Below are the calculated density of states near the Fermi level, lattice parameter a, density and formation energy of 7 crystals of space group Pm-3m that contain boron. All values were obtained with PBE in CP2K 2026.2.

| crystal | DOS within 0.2 eV of the Fermi level (states/eV per atom) | a (Å) | density (g/cm³) | formation energy (eV/atom) |
|---|---|---|---|---|
| LuB6 | 0.118 | 4.08 | 5.9 | -0.292 |
| Sc3TlB | 0.886 | 4.69 | 5.6 | -0.375 |
| Ti3AlB | 0.616 | 4.27 | 3.9 | -0.404 |
| YB6 | 0.121 | 4.10 | 3.7 | -0.408 |
| Sc3InB | 0.942 | 4.69 | 4.2 | -0.424 |
| LaB6 | 0.120 | 4.16 | 4.7 | -0.536 |
| Sc3BBi | 0.548 | 4.69 | 5.7 | -0.595 |

Crystals with a larger lattice parameter a tend to have a higher density of states near the Fermi level. The tendency does not hold for LaB6 and YB6. Although LaB6 has the larger lattice parameter a, 4.16 Å compared with 4.10 Å, its density of states near the Fermi level of 0.120 states/eV per atom is lower than the 0.121 states/eV per atom of YB6. At 0.942 states/eV per atom, the density of states near the Fermi level of Sc3InB is the highest in the set. That of LuB6, 0.118 states/eV per atom, is the lowest.